### Summary of mean nearest-neighbour distance and density across crystals that contain copper

I've put the mean nearest-neighbour distance and density of 12 crystals that contain copper into the table below. The figures come from r2SCAN calculations run in VASP 6.6.1. The mean atomic mass isn't a calculated result, of course: it follows directly from the formula.

\begin{tabular}{lrrrr}
\hline
crystal & structure & mean nearest-neighbour distance (Å) & mean atomic mass (u) & density (g/cm³) \\
\hline
Cu5W & P6\_322 & 2.5656 & 83.6 & 11.233 \\
Cu5Ag3 & P2/m & 2.6211 & 80.2 & 9.642 \\
TiTaNb2Cu4 & P4mm & 2.6207 & 83.6 & 9.350 \\
AlCu6Bi & Pmm2 & 2.5431 & 77.2 & 9.130 \\
CuAgBi2O4 & P-6m2 & 2.0486 & 81.7 & 7.599 \\
Al3Cu4Ag3 & P3m1 & 2.6165 & 65.9 & 7.591 \\
In2CuAuTe2Se2 & C2 & 2.5542 & 112.9 & 6.496 \\
CuAgHgGeSe4 & Aem2 & 2.4392 & 95.1 & 6.294 \\
Cu2HgPbS4 & I-42m & 2.3711 & 82.9 & 6.198 \\
InCuTe2 & R3m & 2.6439 & 108.4 & 5.946 \\
Mg3Cu3P4 & P-43m & 2.4067 & 38.7 & 3.639 \\
CsNa2CuSe2 & P4mm & 2.6994 & 66.7 & 3.517 \\
\hline
\end{tabular}

The mean nearest-neighbour distance and the mean atomic mass seem to vary quite independently of each other in these crystals.